**Point defects in crystals that contain oxygen: outward shift of the neighbours and gap between filled and empty levels**

What follows is a table of 19 point defects in crystals that contain oxygen together with their outward shift of the neighbours and gap between filled and empty levels. The values are not measured but calculated, using PBEsol as implemented in VASP.

| crystal | crystal structure | defect | mean outward shift of neighbours (Å) | gap between filled and empty levels (eV) |
|---|---|---|---|---|
| MgO | P4_2/mnm | Mg vacancy, cell of 31 atoms | 0.234 | 0.000 |
| WMoO6 | P4cc | O vacancy (next to 1 Mo), cell of 31 atoms | 0.601 | 0.000 |
| CaNi2O4 | I4_1/a | Ca vacancy, cell of 27 atoms | 0.261 | 0.000 |
| SrO | rock salt | O vacancy, cell of 31 atoms | 0.062 | 0.000 |
| LiInO2 | I4_1/amd | Li-on-In antisite, +1.2% biaxial strain in the (001) plane, cell of 32 atoms | −0.001 | 0.000 |
| SnSiO4 | Cmmm | Si vacancy, +2% biaxial strain in the (001) plane, cell of 23 atoms | 0.221 | 0.000 |
| Al3InO6 | Cm | Al vacancy (site 1 of 3), cell of 29 atoms | 0.210 | 0.000 |
| InBiO3 | R32 | In vacancy, cell of 29 atoms | 0.327 | 0.000 |
| HfSnO4 | Cmmm | Sn vacancy, cell of 23 atoms | 0.186 | 0.000 |
| MnWO4 | P2/c | O vacancy (next to 1 Mn and 2 W), cell of 23 atoms | 0.007 | 0.299 |
| La2O3 | P-3m1 | O vacancy (4-fold site), cell of 29 atoms | 0.070 | 0.456 |
| Li3TaO4 | I-43m | O vacancy (next to 5 Li and 1 Ta), cell of 31 atoms | 0.056 | 0.858 |
| Ba2TiPbO6 | Fm-3m | O vacancy, cell of 29 atoms | −0.137 | 0.881 |
| TaSbO5 | Amm2 | O vacancy (next to 2 Sb), cell of 27 atoms | 0.079 | 1.300 |
| Li8PbO6 | R-3 | O vacancy, cell of 29 atoms | 0.188 | 1.470 |
| MgZn2O3 | Immm | Mg-on-Zn antisite, cell of 30 atoms | −0.023 | 1.851 |
| Mg2ZnO3 | C2/m | O vacancy (next to 3 Mg and 3 Zn), −1% biaxial strain in the (11-20) plane, cell of 23 atoms | −0.045 | 1.976 |
| ScAl2GaO6 | R3 | O vacancy (site 1 of 2), cell of 39 atoms | −0.048 | 1.998 |
| LuScAlInO6 | R3 | Al-on-Sc antisite, cell of 40 atoms | −0.124 | 3.275 |

The largest outward shift of the neighbours in the table belongs to the O vacancy in WMoO6 and the smallest to the O vacancy in Ba2TiPbO6, the two values being 0.601 Å and −0.137 Å. Comparing the gap between filled and empty levels with the outward shift of the neighbours, one finds that a larger gap between filled and empty levels goes with a smaller outward shift of the neighbours in most of the table. The tendency does not hold everywhere. Compared with the Li-on-In antisite in LiInO2, the O vacancy in Li8PbO6 has the larger gap between filled and empty levels (1.470 eV against 0.000 eV) but an outward shift of the neighbours that is larger, 0.188 Å against −0.001 Å.